**Computed Fermi velocity, volume per atom and density of states near the Fermi level for crystals of two elements**

The table below lists the calculated Fermi velocity, volume per atom and density of states near the Fermi level of 9 crystals of two elements. All values were obtained with PBEsol+SOC in VASP.

| crystal | structure | mean Fermi velocity (×10⁵ m/s) | volume per atom (Å³) | DOS within 0.2 eV of the Fermi level (states/eV per atom) |
|---|---|---|---|---|
| TeSe | P4/mmm | 13.76 | 26.5 | 0.5 |
| PtSb | NiAs type | 7.05 | 20.6 | 0.5 |
| LiIn | Fd-3m | 5.73 | 19.4 | 0.2 |
| LiIn | CsCl type | 12.05 | 18.6 | 0.3 |
| InPd | CsCl type | 10.00 | 17.1 | 0.3 |
| ScRu | CsCl type | 5.13 | 15.9 | 0.9 |
| TaIr | P4/mmm | 6.11 | 15.6 | 0.8 |
| VRe | CsCl type | 5.05 | 13.6 | 0.5 |
| CuIr | WC type | 2.70 | 13.1 | 1.1 |

As a rule, though not without exceptions, a larger volume per atom goes along with a higher Fermi velocity in this set. An exception is PtSb: its volume per atom is larger than that of LiIn (CsCl type) (20.6 Å³ against 18.6 Å³), yet its Fermi velocity is lower (7.05 ×10⁵ m/s against 12.05 ×10⁵ m/s). The same kind of exception also appears for LiIn (Fd-3m) and InPd, where the larger volume per atom belongs to LiIn (Fd-3m) (19.4 Å³ against 17.1 Å³) and yet the Fermi velocity of LiIn (Fd-3m) is lower, at 5.73 ×10⁵ m/s compared with 10.00 ×10⁵ m/s for InPd.